### Crystals that contain oxygen: volume per atom, density and minimum direct gap

For 9 crystals that contain oxygen, we calculated the volume per atom, density and minimum direct gap with PBEsol+U, running SIESTA. Here is what came out. We did not calculate the mean atomic mass. It is simply worked out from the formula.

| crystal | structure | volume per atom (Å³) | mean atomic mass (u) | density (g/cm³) | minimum direct gap (eV) |
|---|---|---|---|---|---|
| GaInCu2O4 | P-3m1 | 12.52 | 46.95 | 6.23 | 1.397 |
| RbCuO | I4/mmm | 21.04 | 55.00 | 4.34 | 1.570 |
| NaCuO | I4/mmm | 14.95 | 34.18 | 3.80 | 1.654 |
| KCuO | I4/mmm | 19.12 | 39.55 | 3.44 | 1.784 |
| AgReO4 | I4_1/a | 13.23 | 59.68 | 7.49 | 1.912 |
| BaCaTi2O6 | Amm2 | 12.19 | 36.91 | 5.03 | 2.391 |
| BaCaZrTiO6 | F-43m | 13.19 | 41.25 | 5.19 | 2.639 |
| TiGeN2O | Cc | 15.63 | 32.90 | 3.50 | 2.706 |
| Ta2O5 | C2/c | 11.87 | 63.13 | 8.83 | 3.247 |

Of the crystals in the table, RbCuO has the largest volume per atom, at 21.04 Å³, and Ta2O5 the smallest, at 11.87 Å³. As a rough rule here, the larger the volume per atom, the lower the density. Compare AgReO4 with BaCaTi2O6. The volume per atom is larger for AgReO4 (13.23 Å³ against 12.19 Å³), but the density of AgReO4 is higher (7.49 g/cm³ against 5.03 g/cm³). AgReO4 ends up denser than BaCaTi2O6 despite its larger volume per atom, because its mean atomic mass is 59.68 u while that of BaCaTi2O6 is 36.91 u. The extra mass is enough to account for the difference.